Each row is one of 10 crystals of space group R3m, and the columns give the minimum direct gap and volume per atom. The numbers are calculated, using r2SCAN as implemented in VASP.

\begin{tabular}{lrr}
\hline
crystal & minimum direct gap (eV) & volume per atom (Å³) \\
\hline
GaInN2 & 0.521 & 13.511 \\
ZnHgS2 & 0.778 & 22.650 \\
LuScO3 & 3.811 & 13.231 \\
Mg4CdSe2S3 & 2.772 & 24.556 \\
Zn3CdHgS5 & 1.167 & 21.895 \\
Al4CdAs4Te & 1.254 & 24.857 \\
Zn5Te3Se2 & 1.043 & 26.232 \\
Al3B2P5 & 1.646 & 16.946 \\
MgZn3CdO5 & 0.834 & 12.659 \\
Si7Ge & 1.651 & 20.403 \\
\hline
\end{tabular}

The minimum direct gap and the volume per atom seem unrelated for these crystals, at least in any way the table makes clear.